Mean nearest-neighbour distance and elastic constant C33 for crystals that contain silver

For 8 crystals that contain silver I ran LDA calculations in SIESTA 5.4.2. The table shows the resulting mean nearest-neighbour distance and elastic constant C33.

| crystal | mean nearest-neighbour distance (Å) | C33 (GPa) |
|---|---|---|
| LiAgCl2 (R-3m) | 2.57 | 72.6 |
| CuAgI2 (P3m1) | 2.62 | 76.8 |
| AlCd2AgSe4 (I-42m) | 2.48 | 71.1 |
| LiAl2AgTe4 (I-4) | 2.64 | 54.4 |
| AlCd2AgTe4 (I-42m) | 2.68 | 62.2 |
| AlCd2AgS4 (I-42m) | 2.35 | 84.1 |
| AgGaS2 (I-42d) | 2.33 | 88.0 |
| CuAgBr2 (P3m1) | 2.45 | 83.8 |

I see a tendency for a higher elastic constant C33 to come with a smaller mean nearest-neighbour distance, with a few entries that don't follow it. I'd point to CuAgI2 and AlCd2AgSe4 as one exception. The elastic constant C33 is 76.8 GPa for CuAgI2 and 71.1 GPa for AlCd2AgSe4, while the mean nearest-neighbour distance is 2.62 Å for CuAgI2 and 2.48 Å for AlCd2AgSe4, so the mean nearest-neighbour distance of CuAgI2 is larger despite its higher elastic constant C33. I get the highest elastic constant C33 for AgGaS2, 88.0 GPa, and the lowest elastic constant C33 for LiAl2AgTe4, 54.4 GPa. Going down the group (AlCd2AgS4 84.1 GPa, AlCd2AgSe4 71.1 GPa, AlCd2AgTe4 62.2 GPa), the elastic constant C33 falls at every step.